### Crystals of space group P4/mmm: minimum direct gap and volume per atom

For this part of the report we calculated the minimum direct gap and volume per atom of 14 crystals of space group P4/mmm using AM05 in VASP, and the results are collected in the table.

```
crystal    minimum direct gap (eV)  volume per atom (Å³)
YScAl2N4                     0.357                 10.96
Sr2TiPbO6                    0.937                 13.71
HfPbSO2                      1.427                 17.06
TiGe2SnO6                    1.928                 12.19
LiZr2SbO6                    2.060                 13.58
ScH2F                        2.062                 15.19
Ba2ZrTiO6                    2.338                 13.61
LiZr2BiO6                    2.405                 13.68
ZrAl2PbO6                    2.645                 10.10
SrHf2SnO6                    2.854                 13.76
Sr2ZrSnO6                    2.958                 13.85
KBaI2Br                      3.592                 55.97
BaSrHf2O6                    3.671                 14.08
Li2ClF                       6.583                 13.00
```

Looking at the volume per atom, the two ends are KBaI2Br (55.97 Å³) and ZrAl2PbO6 (10.10 Å³). The volume per atom and the minimum direct gap do not seem to be connected in any clear way here. For the 3 crystals in the table that contain barium, the mean volume per atom comes to 27.89 Å³. For all the others it is 13.37 Å³.